### Calculated effective electron mass, lattice parameter a and band gap of crystals of space group R3 that contain oxygen

We calculated the effective electron mass, lattice parameter a and band gap of 8 crystals of space group R3 that contain oxygen with PBE+D3. The calculations were run in SIESTA 5.4.2. The results are in the table.

```
crystal	electron mass (mₑ)	a (Å)	band gap (eV)
MgZnSi2O6	0.4	4.7936	4.50
Al2GaInO6	0.3	5.0771	2.76
AlGa2InO6	0.2	5.1500	2.35
ZnPO3	1.3	5.3017	1.76
Lu2AlGaO6	0.4	5.3291	4.12
MgZnSn2O6	0.2	5.3773	1.66
ZnCdP2O6	1.1	5.4245	1.39
CdPO3	1.4	5.5147	1.28
```

The largest lattice parameter a belongs to CdPO3, with 5.5147 Å. The smallest lattice parameter a belongs to MgZnSi2O6, with 4.7936 Å. Crystals with a larger band gap mostly have a smaller lattice parameter a. This is a trend, not a strict rule. Lu2AlGaO6 does not fit the trend when compared with AlGa2InO6. It has the larger band gap of the two (4.12 eV and 2.35 eV). However, its lattice parameter a is larger (5.3291 Å and 5.1500 Å). Of the crystals in the table, 3 contain phosphorus. On average, their lattice parameter a is 5.4136 Å. For the remaining ones it is 5.1454 Å.